With PBE in Elk, the band gaps were calculated for 14 crystals of two elements. The table collects the results. Before these calculations, the crystal structures had been relaxed with rVV10. The mean atomic mass is not a result of the calculations. It follows directly from the chemical formula.

```json
[
  {"crystal": "BN", "structure": "P6_3/mmc", "band gap (eV)": 3.563, "mean atomic mass (u)": 12.41},
  {"crystal": "BN", "structure": "Fmm2", "band gap (eV)": 3.485, "mean atomic mass (u)": 12.41},
  {"crystal": "BN", "structure": "P-6m2", "band gap (eV)": 4.334, "mean atomic mass (u)": 12.41},
  {"crystal": "AlN", "structure": "P6_3/mmc", "band gap (eV)": 1.850, "mean atomic mass (u)": 20.49},
  {"crystal": "AlN", "structure": "P-6m2", "band gap (eV)": 1.875, "mean atomic mass (u)": 20.49},
  {"crystal": "GaN", "structure": "P6_3/mmc", "band gap (eV)": 1.170, "mean atomic mass (u)": 41.87},
  {"crystal": "GaN", "structure": "P-6m2", "band gap (eV)": 1.154, "mean atomic mass (u)": 41.87},
  {"crystal": "MoS2", "structure": "P6_3/mmc", "band gap (eV)": 0.873, "mean atomic mass (u)": 53.36},
  {"crystal": "MoSe2", "structure": "P6_3/mmc", "band gap (eV)": 0.838, "mean atomic mass (u)": 84.63},
  {"crystal": "CoI2", "structure": "C2/m", "band gap (eV)": 0.000, "mean atomic mass (u)": 104.24},
  {"crystal": "MoTe2", "structure": "R3m", "band gap (eV)": 0.750, "mean atomic mass (u)": 117.05},
  {"crystal": "MoTe2", "structure": "P6_3/mmc", "band gap (eV)": 0.710, "mean atomic mass (u)": 117.05},
  {"crystal": "SnI2", "structure": "CdI2 type", "band gap (eV)": 1.677, "mean atomic mass (u)": 124.17},
  {"crystal": "WTe2", "structure": "R3m", "band gap (eV)": 0.899, "mean atomic mass (u)": 146.35}
]
```

At the top end of the band gap range stands BN (P-6m2) with 4.334 eV. The bottom end is CoI2 with 0.000 eV. Across the table, a smaller band gap is mostly found in crystals whose mean atomic mass is higher. For SnI2 and MoS2 the tendency is reversed: mean atomic mass 124.17 u against 53.36 u, band gap 1.677 eV against 0.873 eV, so SnI2 has the higher mean atomic mass but the larger band gap. WTe2 and CoI2 form a further exception. The mean atomic mass of WTe2, 146.35 u, is higher than the 104.24 u of CoI2, whereas the band gap of WTe2, 0.899 eV, is larger than the 0.000 eV of CoI2.